This table gives calculated estimated Vickers hardness, volume per atom and heat capacity at 300 K for 14 crystals of space group P-4m2. The calculations used PET-OMAD-S and were run in UPET 0.3.1. Mean atomic masses were taken from the formulas rather than calculated.

| crystal | estimated Vickers hardness (GPa) | mean atomic mass (u) | volume per atom (Å³) | isobaric heat capacity at 300 K (J/(K·mol of atoms)) |
|---|---|---|---|---|
| Al3GaSb4 | 4.29 | 80 | 28.986 | 23.1 |
| AlBP2 | 9.16 | 25 | 15.673 | 18.7 |
| GaAlAs2 | 5.52 | 62 | 22.836 | 22.8 |
| InB3P4 | 11.09 | 34 | 14.259 | 17.7 |
| Ga3InAs4 | 4.80 | 78 | 24.050 | 23.6 |
| Ga2AsP | 6.15 | 61 | 21.369 | 22.7 |
| SiGe2Sn | 4.29 | 73 | 24.635 | 22.9 |
| GaBAs2 | 8.64 | 58 | 17.804 | 21.2 |
| GaBSb2 | 5.76 | 81 | 22.724 | 22.0 |
| AlBAs2 | 7.88 | 47 | 18.045 | 20.6 |
| AlInP2 | 5.11 | 51 | 22.765 | 21.8 |
| SiGe3 | 6.45 | 61 | 21.961 | 22.5 |
| Ga3InP4 | 5.79 | 56 | 21.362 | 22.2 |
| InBSb2 | 4.08 | 92 | 25.218 | 22.5 |

Ordering the crystals by rising volume per atom puts them roughly in order of rising heat capacity at 300 K too. Compare AlInP2 and Ga2AsP. The volume per atom is 22.765 Å³ for AlInP2 and 21.369 Å³ for Ga2AsP, so AlInP2 has the larger volume per atom. Still, its heat capacity at 300 K of 21.8 J/(K·mol of atoms) is lower than the 22.7 J/(K·mol of atoms) of Ga2AsP.